Point defects in crystals that contain oxygen: maximum gap near the Fermi level, distance to the site's neighbours and change in volume per atom from calculation

The table below lists the maximum gap near the Fermi level, distance to the site's neighbours and change in volume per atom of 14 point defects in crystals that contain oxygen, all calculated with SG4 in VASP 6.6.1.

\begin{tabular}{lrrrrr}
\hline
crystal & crystal structure & defect & max. gap near the Fermi level (eV) & mean distance to neighbours (Å) & change in volume (\%) \\
\hline
SrO & rock salt & Se-doped, cell of 32 atoms & 2.9 & 2.8108 & 4.9 \\
Ba2In2O5 & Ima2 & Se-doped, cell of 36 atoms & 0.8 & 2.5200 & 4.2 \\
Al4Bi2O9 & Pbam & Se-doped, cell of 30 atoms & 1.9 & 2.4781 & 5.3 \\
LiNbO3 & R3c & H-doped, cell of 70 atoms & 3.3 & 2.3441 & 0.2 \\
ZrO2 & P2\_1/c & Ce-doped, cell of 24 atoms & 2.1 & 2.2618 & 2.8 \\
MgAl2O4 & Cmcm & 4.17\% S & 4.3 & 2.1876 & 4.4 \\
Ta2O5 & Cmmm & 12.5\% Bi & 1.1 & 2.0718 & 1.9 \\
SrSiO3 & cubic perovskite & Sn-doped, cell of 40 atoms & 2.5 & 1.9976 & 4.5 \\
ZnSnO3 & R3c & Ge-doped, cell of 40 atoms & 1.2 & 1.9481 & -1.9 \\
Ca2SiO4 & I4/mmm & Ga-doped, cell of 35 atoms & 4.4 & 1.9321 & 3.1 \\
Al2O3 & R-3c & Co-doped, cell of 70 atoms & 2.8 & 1.9193 & 0.0 \\
ZnO & zinc blende & 25\% H & 2.0 & 1.9183 & -1.9 \\
ZrGeO4 & I4\_1/a & Si-doped, cell of 24 atoms & 4.0 & 1.6719 & -1.4 \\
Y2CN2O2 & P6\_3/mmc & Si-doped, cell of 42 atoms & 2.0 & 1.5808 & 1.8 \\
\hline
\end{tabular}

Set against each other, the distances to the site's neighbours and maximum gaps near the Fermi level of these crystals scatter without a clear pattern. No other crystal in the table reaches the maximum gap near the Fermi level of Ga-doped Ca2SiO4, 4.4 eV, and none falls below that of Se-doped Ba2In2O5, 0.8 eV.